Calculated values: maximum atomic spin moment and gap between filled and empty levels of point defects in crystals that contain oxygen

For 14 point defects in crystals that contain oxygen, the maximum atomic spin moment and gap between filled and empty levels given below were calculated with RPBE using Quantum ESPRESSO 7.5. Before these calculations, the structures had been relaxed using PBEsol.

```
crystal	crystal structure	defect	max. spin moment of an atom (μB)	gap between filled and empty levels (eV)
ZrHf3O8	I-42m	Bi-doped, cell of 24 atoms	0.128	0.036
HfSiO4	I4_1/a	H interstitial, cell of 25 atoms	0.136	0.000
SiGeO4	C222_1	Sb-doped, cell of 24 atoms	0.198	0.642
Li3PO4	P-43n	Hg-doped, cell of 32 atoms	0.240	0.070
AlGaO3	R32	F interstitial, cell of 41 atoms	0.240	0.000
MgTiO3	C2/m	P-doped, cell of 30 atoms	0.243	0.109
MgZnCdO3	P3m1	Cd vacancy, cell of 23 atoms	0.246	0.000
ZnSiO3	Imm2	Zn vacancy, cell of 29 atoms	0.259	0.000
LaYNb2O8	C2	12.5% P	0.350	0.202
InCuO2	R-3m	O interstitial, cell of 29 atoms	0.428	0.309
Zr3HfO8	Amm2	Nb-doped, cell of 24 atoms	0.450	0.000
MgZnO2	R-3m	N-doped, +2.4% biaxial strain in the (0001) plane, cell of 28 atoms	0.461	0.145
TaNbO5	Pmm2	10% N	0.690	0.000
Si3GeO8	C2	Si vacancy (site 1 of 2), cell of 23 atoms	0.766	1.148
```

Across the table, the maximum atomic spin moment and the gap between filled and empty levels vary without a recognizable connection. The maximum atomic spin moment ranges from 0.128 μB for Bi-doped ZrHf3O8 to 0.766 μB for the Si vacancy in Si3GeO8.